**Table of distance to the site's neighbours, change in volume per atom and maximum gap near the Fermi level for point defects in crystals that contain phosphorus**

Each of the 11 point defects in crystals that contain phosphorus in the table was calculated with r2SCAN in VASP, and the columns give the distance to the site's neighbours, change in volume per atom and maximum gap near the Fermi level that came out.

```
crystal	crystal structure	defect	mean distance to neighbours (Å)	change in volume (%)	max. gap near the Fermi level (eV)
Cs3P2Cl9	P-3m1	Zn-doped, cell of 28 atoms	2.1805	0.043	2.489
AlP	wurtzite	Zn-doped, cell of 36 atoms	2.3701	-0.141	2.234
Al3Ga3SbAs3P2	P31m	Zn-doped, cell of 36 atoms	2.4528	-0.192	1.422
Al2InAsP2	P3m1	11.1% Cd	2.5519	-0.299	0.954
Ga5InP6	P3m1	Ge-doped, cell of 36 atoms	2.4161	0.488	0.890
Al4PN3	Pm	C-doped, cell of 32 atoms	1.9161	0.405	0.845
ZnSnP2	I-42d	Mo-doped, cell of 40 atoms	2.3754	-0.923	0.818
In2AsP	P3m1	Zn-doped, cell of 36 atoms	2.4417	-1.468	0.609
NbFeP	half-Heusler	25% Te	2.4946	6.097	0.507
AlIn5As4P2	Pmm2	Si-doped, cell of 24 atoms	2.3902	-1.333	0.453
In5SbP4	I-4m2	12.5% S	2.6517	1.545	0.201
```

NbFeP with 25% Te has the largest change in volume per atom in the table, at 6.097 %, and Zn-doped In2AsP has the smallest change in volume per atom, at −1.468 %. For this set of crystals there is no obvious connection between the distance to the site's neighbours and the change in volume per atom. For the 4 crystals that contain arsenic, the change in volume per atom averages −0.823 %, compared with 1.073 % for all the others.